### Table of estimated Vickers hardness, bulk modulus and band gap, crystals of 5 elements

The table below lists the estimated Vickers hardness, bulk modulus and band gap of 9 crystals of 5 elements, calculated with PBE in the unnamed plane-wave code.

| crystal | structure | estimated Vickers hardness (GPa) | bulk modulus (GPa) | band gap (eV) |
|---|---|---|---|---|
| AlIn5SbAs3P2 | P1 | 4.1 | 51.54 | 0.000 |
| Al3In3Sb2As3P | P31m | 4.3 | 53.41 | 0.336 |
| Al2In4SbAs3P2 | P1 | 4.4 | 55.02 | 0.194 |
| Al3In3Sb2AsP3 | Pmm2 | 4.6 | 55.37 | 0.000 |
| Al3In3SbAs3P2 | P31m | 4.7 | 58.18 | 0.607 |
| Al3In3SbAs2P3 | Pm | 4.9 | 58.53 | 0.000 |
| AlGa2In3As3P3 | P31m | 4.9 | 57.35 | 0.000 |
| Al2Ga2SbAs2P | P2 | 5.8 | 61.82 | 0.425 |
| AlGa3SbAs2P | Cm | 5.8 | 60.39 | 0.253 |

A higher estimated Vickers hardness generally goes together with a higher bulk modulus in this table. Comparing AlGa2In3As3P3 with Al3In3SbAs3P2 gives a counterexample. The estimated Vickers hardness is higher for AlGa2In3As3P3 (4.9 GPa against 4.7 GPa), while the bulk modulus is lower (57.35 GPa against 58.18 GPa). The highest bulk modulus in the table belongs to Al2Ga2SbAs2P, at 61.82 GPa. The lowest belongs to AlIn5SbAs3P2, at 51.54 GPa. The 3 crystals that contain gallium have a mean bulk modulus of 59.85 GPa, the remaining ones a mean of 55.34 GPa.

Measured band gaps are generally larger than those obtained with PBE. Calculations of this kind do not establish whether all of these crystals can be made, and some of them exist only on paper.